All entries in the table below, the gap between filled and empty levels and maximum atomic spin moment of 10 bismuth-doped crystals, are results of calculations with HSE06@PBE performed in GPAW. All structures were first relaxed with PBE and then used as they were.

| crystal | crystal structure | defect | gap between filled and empty levels (eV) | max. spin moment of an atom (μB) |
|---|---|---|---|---|
| CaF2 | Pnma | Bi-doped, cell of 24 atoms | 1.840 | 0.332 |
| SiO2 | C2/c | Bi-doped, cell of 36 atoms | 1.571 | 0.161 |
| GeO2 | P4_12_12 | Bi-doped, cell of 24 atoms | 1.457 | 0.178 |
| S | P3_221 | Bi-doped, cell of 27 atoms | 1.415 | 0.265 |
| Si2N2O | Cmc2_1 | Bi-doped, cell of 30 atoms | 1.188 | 0.179 |
| Si3N4 | P31c | Bi-doped, cell of 28 atoms | 1.149 | 0.146 |
| CdPtF6 | R-3 | Bi-doped, cell of 32 atoms | 1.083 | 0.178 |
| ZrO2 | P4_2/nmc | Bi-doped, cell of 24 atoms | 0.912 | 0.160 |
| MgTe | Cmc2_1 | Bi-doped, +1.5% biaxial strain in the (10-10) plane, cell of 32 atoms | 0.847 | 0.200 |
| HgS | P3_221 | Bi-doped, cell of 24 atoms | 0.816 | 0.241 |

In this table, the gap between filled and empty levels and the maximum atomic spin moment show no clear relation to each other. Of the crystals in the table, Bi-doped CaF2 has the largest gap between filled and empty levels, at 1.840 eV, and Bi-doped HgS the smallest, at 0.816 eV.